Crystals that contain selenium, formation energy, minimum direct gap and volume per atom

This entry lists 16 crystals that contain selenium together with their formation energy, minimum direct gap and volume per atom, which I obtained from PBE calculations in Quantum ESPRESSO.

| crystal | structure | formation energy (eV/atom) | minimum direct gap (eV) | volume per atom (Å³) |
|---|---|---|---|---|
| LiNbSe3 | R3c | −0.75 | 0.515 | 22.4 |
| Zn2Hg2SeS3 | P3m1 | −0.42 | 0.148 | 24.3 |
| CuAsSe2 | R3m | −0.02 | 0.723 | 24.5 |
| Mg2SeS | R3m | −1.33 | 2.630 | 24.9 |
| MgZnSe2 | R3m | −0.96 | 1.553 | 25.1 |
| CdPbSeS | R3m | −0.52 | 0.926 | 25.2 |
| ZnCd2SeS2 | P3m1 | −0.67 | 0.999 | 25.2 |
| Ti3Se2O4 | C2 | −2.28 | 1.395 | 25.3 |
| Zn3Cd3Se5S | P3m1 | −0.65 | 0.625 | 26.0 |
| LuScSe3 | R-3c | −1.51 | 1.030 | 27.2 |
| Mg4CdSe5 | I-4m2 | −1.12 | 1.934 | 27.5 |
| Ag2GePbSe4 | I-4 | −0.24 | 1.018 | 29.7 |
| Sn2Pb3Te3Se2 | I4mm | −0.40 | 0.278 | 32.6 |
| ZnCd3Te3Se | R3m | −0.48 | 0.349 | 32.9 |
| Cd2TeSe | R3m | −0.52 | 0.156 | 33.0 |
| Mg2Cd2Te3Se | Amm2 | −0.72 | 1.115 | 33.5 |

On the whole, the minimum direct gap is smaller where the formation energy is higher. An exception I find is CuAsSe2, whose formation energy (−0.02 eV/atom) is higher than that of Cd2TeSe (−0.52 eV/atom) while its minimum direct gap (0.723 eV) is larger than that of Cd2TeSe (0.156 eV). I get a mean minimum direct gap of 1.808 eV for the 4 crystals that contain magnesium and 0.680 eV for the remaining ones.